## Lattice parameter a, lattice parameter b and effective electron mass of crystals of space group P2/m

The lattice parameter a, lattice parameter b and effective electron mass of 7 crystals of space group P2/m were computed with r2SCAN+rVV10 in the unnamed code. The table collects the results.

```
crystal    a (Å)  b (Å)  electron mass (mₑ)
PtSnS4     5.587  3.611                0.51
LaYGeI2    7.540  4.348                0.35
ZrPdS4     5.720  3.616                0.38
HfPdS4     5.728  3.590                0.44
As4Te4SeS  6.803  3.927                0.10
Ca4SnPbO8  5.776  3.315                0.44
Sb4Se3S3   6.829  3.957                0.19
```

In general, a larger effective electron mass goes with a smaller lattice parameter a, with some exceptions. LaYGeI2 and As4Te4SeS go against this tendency. The effective electron mass of LaYGeI2 is larger (0.35 mₑ against 0.10 mₑ), yet its lattice parameter a is larger (7.540 Å against 6.803 Å). The effective electron mass ranges from 0.10 mₑ for As4Te4SeS to 0.51 mₑ for PtSnS4.